Below are the energy above the bulk and density of states near the Fermi level for 16 sheets that contain tellurium. All values were calculated with PBE+D3(BJ) using GPAW.

```json
[
  {"crystal": "AlInTeSe2", "form": "2 layers", "energy above the bulk (J/m²)": 0.327, "DOS within 0.2 eV of the Fermi level (states/eV per atom)": 0.1},
  {"crystal": "Hf4Te4SeS3", "form": "single layer", "energy above the bulk (J/m²)": 0.431, "DOS within 0.2 eV of the Fermi level (states/eV per atom)": 0.2},
  {"crystal": "Pt2TeSe2S", "form": "3 layers", "energy above the bulk (J/m²)": 0.860, "DOS within 0.2 eV of the Fermi level (states/eV per atom)": 0.3},
  {"crystal": "PtTeSe", "form": "3 layers", "energy above the bulk (J/m²)": 0.944, "DOS within 0.2 eV of the Fermi level (states/eV per atom)": 0.3},
  {"crystal": "SrZrTe6", "form": "2 layers", "energy above the bulk (J/m²)": 0.540, "DOS within 0.2 eV of the Fermi level (states/eV per atom)": 0.4},
  {"crystal": "SnTeSe", "form": "4 layers", "energy above the bulk (J/m²)": 0.478, "DOS within 0.2 eV of the Fermi level (states/eV per atom)": 0.4},
  {"crystal": "TiWMo2Te8", "form": "2 layers", "energy above the bulk (J/m²)": 0.706, "DOS within 0.2 eV of the Fermi level (states/eV per atom)": 0.4},
  {"crystal": "TiMo3Te8", "form": "single layer", "energy above the bulk (J/m²)": 0.703, "DOS within 0.2 eV of the Fermi level (states/eV per atom)": 0.4},
  {"crystal": "GaCuTeS", "form": "2 layers", "energy above the bulk (J/m²)": 0.205, "DOS within 0.2 eV of the Fermi level (states/eV per atom)": 0.5},
  {"crystal": "TiVMo2Te8", "form": "2 layers", "energy above the bulk (J/m²)": 0.748, "DOS within 0.2 eV of the Fermi level (states/eV per atom)": 0.5},
  {"crystal": "ZrHfNbTe6", "form": "single layer", "energy above the bulk (J/m²)": 0.608, "DOS within 0.2 eV of the Fermi level (states/eV per atom)": 0.5},
  {"crystal": "Ni3P3TeCl3", "form": "single layer", "energy above the bulk (J/m²)": 0.542, "DOS within 0.2 eV of the Fermi level (states/eV per atom)": 0.6},
  {"crystal": "TiTaTe2S2", "form": "2 layers", "energy above the bulk (J/m²)": 0.563, "DOS within 0.2 eV of the Fermi level (states/eV per atom)": 0.6},
  {"crystal": "PtTeS", "form": "3 layers", "energy above the bulk (J/m²)": 1.038, "DOS within 0.2 eV of the Fermi level (states/eV per atom)": 0.6},
  {"crystal": "Fe4Te3Se", "form": "2 layers", "energy above the bulk (J/m²)": 0.606, "DOS within 0.2 eV of the Fermi level (states/eV per atom)": 0.6},
  {"crystal": "TaMoTe2S2", "form": "single layer", "energy above the bulk (J/m²)": 0.570, "DOS within 0.2 eV of the Fermi level (states/eV per atom)": 0.6}
]
```

- No clear connection between energy above the bulk and density of states near the Fermi level appears among the crystals listed.
- Splitting the table, the 3 crystals that contain platinum give a mean energy above the bulk of 0.947 J/m² and the remaining ones 0.541 J/m².
- For the energy above the bulk, the extremes are PtTeS at 1.038 J/m² and GaCuTeS at 0.205 J/m².